The table below lists the transverse speed of sound and formation energy of 14 crystals that contain germanium, calculated at the SevenNet-0 level with SevenNet. The mean atomic mass is not a calculated result: it follows directly from the chemical formula.

<table>
<tr><th>crystal</th><th>structure</th><th>transverse speed of sound (km/s)</th><th>mean atomic mass (u)</th><th>formation energy (eV/atom)</th></tr>
<tr><td>Ge3As4</td><td>P6_3</td><td>0.96</td><td>73.9</td><td>0.13</td></tr>
<tr><td>NiSiGe</td><td>P4/nmm</td><td>1.85</td><td>53.1</td><td>-0.29</td></tr>
<tr><td>W2Si3Ge</td><td>Amm2</td><td>2.36</td><td>87.4</td><td>-0.30</td></tr>
<tr><td>NiRuGe2</td><td>P2_1</td><td>1.24</td><td>76.3</td><td>-0.33</td></tr>
<tr><td>Ni7PtSiGe7</td><td>Cm</td><td>1.84</td><td>71.4</td><td>-0.35</td></tr>
<tr><td>Ba3Cu3SiGe2</td><td>R32</td><td>1.75</td><td>86.2</td><td>-0.37</td></tr>
<tr><td>CoNiSiGe</td><td>Pmc2_1</td><td>2.42</td><td>54.6</td><td>-0.41</td></tr>
<tr><td>MgAg2GeSe2S2</td><td>Fmm2</td><td>1.60</td><td>66.8</td><td>-0.49</td></tr>
<tr><td>TiNi8Si6Ge</td><td>R3</td><td>1.90</td><td>47.4</td><td>-0.50</td></tr>
<tr><td>Ti3CoPd2Ge3</td><td>Amm2</td><td>2.09</td><td>70.4</td><td>-0.71</td></tr>
<tr><td>Zr3Co3SiGe2</td><td>P-6</td><td>2.58</td><td>69.3</td><td>-0.72</td></tr>
<tr><td>GeO2</td><td>P3_221</td><td>2.52</td><td>34.9</td><td>-1.67</td></tr>
<tr><td>Li8GePbO8</td><td>Amm2</td><td>2.97</td><td>25.7</td><td>-1.81</td></tr>
<tr><td>Si2GeSnO8</td><td>Pm</td><td>4.92</td><td>31.3</td><td>-2.06</td></tr>
</table>

Broadly, formation energy and transverse speed of sound move in opposite directions: where the formation energy is higher, the transverse speed of sound is usually lower. Compare W2Si3Ge with MgAg2GeSe2S2: formation energy -0.30 eV/atom against -0.49 eV/atom, transverse speed of sound 2.36 km/s against 1.60 km/s. Here the higher formation energy comes with a higher transverse speed of sound, contrary to the tendency. Of the crystals listed, Si2GeSnO8 has the highest transverse speed of sound (4.92 km/s) and Ge3As4 the lowest (0.96 km/s). For the 3 entries that contain oxygen, the mean transverse speed of sound is 3.47 km/s. The remaining entries have a mean of 1.87 km/s.